# Titanium vacancies and their calculated maximum atomic spin moment and maximum gap near the Fermi level

This entry collects the maximum atomic spin moment and maximum gap near the Fermi level of 8 titanium vacancies. The values are results of PBE calculations performed with VASP.

| crystal | crystal structure | defect | max. spin moment of an atom (μB) | max. gap near the Fermi level (eV) |
|---|---|---|---|---|
| Ba2SrTi3O9 | Pmm2 | Ti vacancy (site 2 of 2), cell of 29 atoms | 0.5 | 2.3 |
| BaTiO3 | R3m | Ti vacancy, +1.2% biaxial strain in the (0001) plane, cell of 34 atoms | 0.3 | 2.6 |
| Ba2TiO4 | I4/mmm | Ti vacancy, cell of 34 atoms | 0.5 | 2.6 |
| BaSrTi2O6 | Imm2 | Ti vacancy, cell of 29 atoms | 0.4 | 2.3 |
| Ba2TiPbO6 | P4mm | Ti vacancy, cell of 39 atoms | 0.8 | 1.4 |
| TiO2 | Pbcn | Ti vacancy, cell of 23 atoms | 0.6 | 2.0 |
| SrTiO3 | Amm2 | Ti vacancy, cell of 29 atoms | 0.5 | 2.1 |
| HfTiO4 | I-4m2 | Ti vacancy, cell of 29 atoms | 0.4 | 2.5 |

The maximum atomic spin moment generally decreases as the maximum gap near the Fermi level increases. Where the maximum gap near the Fermi level is larger, the maximum atomic spin moment is for the most part smaller. The tendency does not hold for the Ti vacancy in Ba2TiO4 and the Ti vacancy in BaSrTi2O6. With a maximum gap near the Fermi level of 2.6 eV, the Ti vacancy in Ba2TiO4 lies above the Ti vacancy in BaSrTi2O6 at 2.3 eV, yet the maximum atomic spin moment of the Ti vacancy in Ba2TiO4 is larger, with 0.5 μB against 0.4 μB.